Below you will find net spin moment per atom, volume per atom and formation energy of 6 crystals of space group C222 that contain silicon. The numbers come from PBE calculations run in VASP 6.6.1.

```
crystal      net moment per atom (μB)  volume per atom (Å³)  formation energy (eV/atom)
K2Ni3SiAs4                      0.000                 20.52                      −0.322
Hf2CoPd3Si4                     0.084                 15.26                      −0.686
Hf2CoPt3Si4                     0.087                 15.42                      −0.741
Hf2CoNi3Si4                     0.095                 13.59                      −0.751
Nb2MnSi6                        0.099                 13.79                      −0.428
Mn2CrSi6                        0.222                 11.82                      −0.292
```

Mn2CrSi6 comes out on top for formation energy with −0.292 eV/atom, while Hf2CoNi3Si4 sits at the bottom with −0.751 eV/atom. There is no obvious pattern connecting formation energy with net spin moment per atom in the table.

PBE usually gives volumes slightly larger than measured, so densities come out slightly too low.